Calculated defect formation energy and outward shift of the neighbours of cadmium vacancies

For 7 cadmium vacancies, the defect formation energy and outward shift of the neighbours given below were calculated with SevenNet-l3i5 using SevenNet.

```json
[
  {"crystal": "CaCd3O4", "crystal structure": "P4/mmm", "defect": "Cd vacancy (site 2 of 2), cell of 31 atoms", "defect formation energy (eV)": 3.3, "mean outward shift of neighbours (Å)": 0.14},
  {"crystal": "ZnCdTe2", "crystal structure": "R3m", "defect": "Cd vacancy, cell of 27 atoms", "defect formation energy (eV)": 1.4, "mean outward shift of neighbours (Å)": -0.35},
  {"crystal": "Cd2SeS", "crystal structure": "P3m1", "defect": "Cd vacancy (next to 4 S), cell of 31 atoms", "defect formation energy (eV)": 3.1, "mean outward shift of neighbours (Å)": -0.06},
  {"crystal": "ZrHfCd2O6", "crystal structure": "R3", "defect": "Cd vacancy (site 1 of 2), cell of 29 atoms", "defect formation energy (eV)": 4.2, "mean outward shift of neighbours (Å)": 0.19},
  {"crystal": "MgCd5S6", "crystal structure": "P3m1", "defect": "Cd vacancy (site 5 of 5), cell of 47 atoms", "defect formation energy (eV)": 3.2, "mean outward shift of neighbours (Å)": -0.12},
  {"crystal": "MgCd2Te2S", "crystal structure": "I-4m2", "defect": "Cd vacancy, cell of 29 atoms", "defect formation energy (eV)": 1.9, "mean outward shift of neighbours (Å)": -0.13},
  {"crystal": "CdHgSeS", "crystal structure": "R3m", "defect": "Cd vacancy, cell of 27 atoms", "defect formation energy (eV)": 2.5, "mean outward shift of neighbours (Å)": -0.27}
]
```

Crystals with a higher defect formation energy generally have a larger outward shift of the neighbours. Although the defect formation energy of the Cd vacancy in MgCd5S6 is higher than that of the Cd vacancy in Cd2SeS (3.2 eV against 3.1 eV), its outward shift of the neighbours is smaller (-0.12 Å against -0.06 Å). The Cd vacancy in ZrHfCd2O6 has the largest outward shift of the neighbours in the table, at 0.19 Å, and the Cd vacancy in ZnCdTe2 the smallest, at -0.35 Å.

All defects are neutral. Their energies are given for atoms exchanged with the pure elements.